This table collects calculated density, formation energy and volume per atom for 8 crystals of space group Cmmm, obtained with PBE in GPAW.

```
crystal     density (g/cm³)  formation energy (eV/atom)  volume per atom (Å³)
Ta2O5                   7.4                     -2.8104                 14.16
TiNb5N6                 7.8                     -1.1188                 10.55
Ru3O8                   5.8                     -0.7553                 11.15
Al8CoCuPt2              6.0                     -0.4043                 16.85
CoNi3Si8                4.8                     -0.4007                 13.24
Al7Cu                   3.3                     -0.0334                 15.88
Zr2Ag                   7.7                      0.0390                 20.88
TaAg                   13.4                      0.3471                 17.84
```

The volume per atom of Zr2Ag, 20.88 Å³, is the largest value in the table, and that of TiNb5N6, 10.55 Å³, is the smallest. Crystals with a larger volume per atom mostly have a higher formation energy as well. Ta2O5 goes against this tendency: its volume per atom is larger than that of Ru3O8 (14.16 Å³ against 11.15 Å³), yet its formation energy is lower (-2.8104 eV/atom against -0.7553 eV/atom).

Volumes calculated with PBE are usually slightly larger than measured ones, which makes the densities slightly too low.